MACE 0.3.16 was used with MACE-MPA-0 to calculate the Poisson's ratio, bulk modulus and minimum optical phonon frequency of the 16 crystals of space group Pm that contain silver tabulated below.

\begin{tabular}{lrrr}
\hline
crystal & Poisson's ratio & bulk modulus (GPa) & min. optical phonon at Γ (cm⁻¹) \\
\hline
CoNi2AgGe4 & 0.33 & 105.23 & 77.5 \\
NiCu4AgSn2 & 0.36 & 106.84 & 76.9 \\
Co2Cu3Ag & 0.34 & 134.72 & 71.5 \\
AlCu3Ag3Sn & 0.39 & 89.85 & 68.7 \\
Cu3AgPt2 & 0.35 & 165.19 & 61.5 \\
Ni3CuAg2Sn2 & 0.37 & 108.35 & 51.9 \\
NiCu3Ag2Sn2 & 0.38 & 93.44 & 51.9 \\
Cu5AgSn2 & 0.37 & 96.27 & 45.6 \\
Ag2PdSn & 0.38 & 78.33 & 39.3 \\
Ag2AuSn & 0.40 & 71.83 & 37.2 \\
Zn3Ag3GeSn & 0.44 & 55.92 & 35.0 \\
Zn3Ag3Sn2 & 0.40 & 51.85 & 35.0 \\
NiAg11Sn3Sb & 0.38 & 67.97 & 33.1 \\
Cu2Ag10Sn3Sb & 0.39 & 68.90 & 32.2 \\
Ni4CuAg7Sn4 & 0.39 & 83.02 & 31.4 \\
NiAg2PtSi4 & 0.35 & 76.30 & 28.4 \\
\hline
\end{tabular}

- The highest minimum optical phonon frequency in the table belongs to CoNi2AgGe4 (77.5 cm⁻¹), and the lowest to NiAg2PtSi4 (28.4 cm⁻¹).
- Sorting the table by bulk modulus shows that the minimum optical phonon frequency is mostly higher where the bulk modulus is higher, though not in every case.
- One counter-example is NiAg2PtSi4, whose bulk modulus of 76.30 GPa is higher than the 51.85 GPa of Zn3Ag3Sn2. Even so, its minimum optical phonon frequency is lower, at 28.4 cm⁻¹ compared with 35.0 cm⁻¹.
- NiCu4AgSn2 (106.84 GPa) and Ni3CuAg2Sn2 (108.35 GPa) are almost matched in bulk modulus, yet their minimum optical phonon frequency differs noticeably, at 76.9 cm⁻¹ and 51.9 cm⁻¹ respectively.

Not every crystal in this data set has necessarily been made. The calculations do not settle that question, and some entries are purely theoretical.